## Calculated effective electron mass, formation energy, minimum direct gap and mean nearest-neighbour distance for crystals of four elements

For 16 crystals of four elements I calculated the effective electron mass, formation energy, minimum direct gap and mean nearest-neighbour distance with SCAN in VASP 6.6.1. The results are in the table that follows. Some of these crystals exist only on paper, and calculations like these do not show which of them can be made.

```
crystal,structure,electron mass (mₑ),formation energy (eV/atom),minimum direct gap (eV),mean nearest-neighbour distance (Å)
CsSnI2Br,P4/mmm,0.1,-1.248,0.4,3.2596
BaNa2SiSe4,I-42m,0.4,-1.353,2.7,2.5528
AlGa2In2P5,R3m,0.1,-0.431,1.3,2.3939
Ba2ZrHfO6,P4/mmm,0.5,-3.729,4.0,2.2532
Ba2ZrSnO6,Fm-3m,0.5,-3.141,4.8,2.2467
Al2BAsP2,I-4m2,0.3,-0.340,1.1,2.2325
Y2Sc5AlN8,C222,0.3,-1.945,0.6,2.2319
SrHf2PbO6,Fm-3m,0.4,-3.277,3.6,2.2178
KLaHf2O6,Amm2,0.6,-3.664,4.3,2.1786
Ba2TaBiO6,C2/m,0.5,-2.797,2.8,2.1676
SnPbBi2O6,Pmm2,0.6,-1.229,1.3,2.1377
HfPbBi2O6,Pmm2,0.6,-1.815,1.3,2.1251
KLaTi2O6,Amm2,0.7,-3.450,2.6,2.0818
LuSc2AlO6,P-6m2,0.6,-3.622,4.0,2.0047
CsMo2BiO8,P-3m1,1.5,-2.044,3.9,1.9268
Li2GaRhO4,P-3m1,0.4,-1.676,1.4,1.8322
```

I see a tendency for the effective electron mass to run against the mean nearest-neighbour distance: where the mean nearest-neighbour distance is larger, the effective electron mass is mostly smaller. An example against the trend: KLaHf2O6 has a larger mean nearest-neighbour distance than Li2GaRhO4, 2.1786 Å compared with 1.8322 Å, and still a larger effective electron mass, 0.6 mₑ compared with 0.4 mₑ. Of all entries, CsSnI2Br shows the largest mean nearest-neighbour distance (3.2596 Å), while Li2GaRhO4 shows the smallest mean nearest-neighbour distance (1.8322 Å).